Using SIESTA at the vdW-DF-cx level, we calculated the mean nearest-neighbour distance, minimum direct gap and density of 19 crystals that contain oxygen. The results are tabulated below.

\begin{tabular}{lrrrr}
\hline
crystal & structure & mean nearest-neighbour distance (Å) & minimum direct gap (eV) & density (g/cm³) \\
\hline
PtO2 & Pnnm & 2.012 & 0.97 & 11.778 \\
HfSnPb2O6 & Pmm2 & 2.153 & 2.11 & 9.454 \\
HfO2 & P4\_2/mnm & 2.084 & 3.84 & 9.294 \\
PbO & P4/nmm & 2.362 & 1.95 & 9.104 \\
TiSnPb2O6 & Pmm2 & 2.070 & 1.85 & 8.363 \\
PbTiO3 & cubic perovskite & 2.133 & 1.66 & 8.235 \\
HfCd2SnO6 & C2/m & 2.099 & 1.71 & 8.118 \\
LuScO3 & I4/mcm & 2.146 & 0.80 & 6.785 \\
BaSn3O4 & Cm & 2.220 & 0.83 & 6.449 \\
GeSnO4 & Pmn2\_1 & 1.964 & 0.34 & 6.306 \\
Li2TaCo3O8 & R-3m & 1.920 & 0.78 & 6.109 \\
TaNbO5 & P2\_1/m & 1.889 & 2.69 & 6.021 \\
BaO2 & I4/mmm & 1.897 & 2.32 & 5.683 \\
BaTiO3 & R-3 & 2.057 & 3.61 & 5.428 \\
LiCoO2 & R-3m & 1.965 & 0.93 & 5.042 \\
Li5TaO5 & C2/m & 1.996 & 3.83 & 4.485 \\
Ge2OF2 & C2/m & 1.977 & 3.31 & 4.253 \\
HfSi2O6 & C222 & 1.669 & 5.34 & 3.580 \\
Nb2O5 & I4/mmm & 1.912 & 0.90 & 3.326 \\
\hline
\end{tabular}

The largest minimum direct gap in the table belongs to HfSi2O6, at 5.34 eV, and the smallest to GeSnO4, at 0.34 eV. There is no obvious connection between the density and the minimum direct gap of these crystals. The 4 crystals that contain hafnium have a mean minimum direct gap of 3.25 eV, compared with 1.78 eV for the rest.